### Minimum optical phonon frequency, Poisson's ratio and effective hole mass for a set of crystals that contain oxygen

This table contains 12 crystals that contain oxygen and their minimum optical phonon frequency, Poisson's ratio and effective hole mass, each calculated with r2SCAN in the unnamed plane-wave code.

| crystal | min. optical phonon at Γ (cm⁻¹) | Poisson's ratio | hole mass (mₑ) |
|---|---|---|---|
| GeO2 (Pbcn) | 199.3 | 0.26 | 1.0 |
| ZrGeO4 (Cmmm) | 131.8 | 0.28 | 1.7 |
| HfO2 (rutile) | 96.5 | 0.29 | 2.1 |
| ScTaPb2O6 (Amm2) | 45.8 | 0.30 | 0.6 |
| ScAlSi2O7 (C2) | 110.1 | 0.30 | 2.5 |
| ScGa2InO6 (P-3m1) | 100.4 | 0.31 | 2.4 |
| MgNb2O6 (C2/m) | -91.2 | 0.31 | 2.4 |
| LuGa2InO6 (P-3m1) | 80.5 | 0.31 | 2.5 |
| Nb2O5 (Pmmn) | 39.3 | 0.34 | 2.1 |
| Ga2CdO4 (I-4) | 105.6 | 0.35 | 0.8 |
| ScAlAg2O4 (P-3m1) | 38.9 | 0.36 | 0.8 |
| Li3Ag5O4 (C2/m) | -189.2 | 0.40 | 0.9 |

- Of the crystals listed, Li3Ag5O4 has the highest Poisson's ratio (0.40) and GeO2 the lowest Poisson's ratio (0.26).
- The Poisson's ratio is mostly lower where the minimum optical phonon frequency is higher, though not in every case.
- Ga2CdO4 and ScTaPb2O6 run against this tendency: Ga2CdO4 has the higher minimum optical phonon frequency (105.6 cm⁻¹ against 45.8 cm⁻¹), yet its Poisson's ratio is higher (0.35 against 0.30).

Negative entries in the phonon frequency table denote imaginary frequencies. Where they occur, the structure is not stable in the given form. The results do not indicate which of these crystals can actually be made. Some of them have so far only been proposed on paper.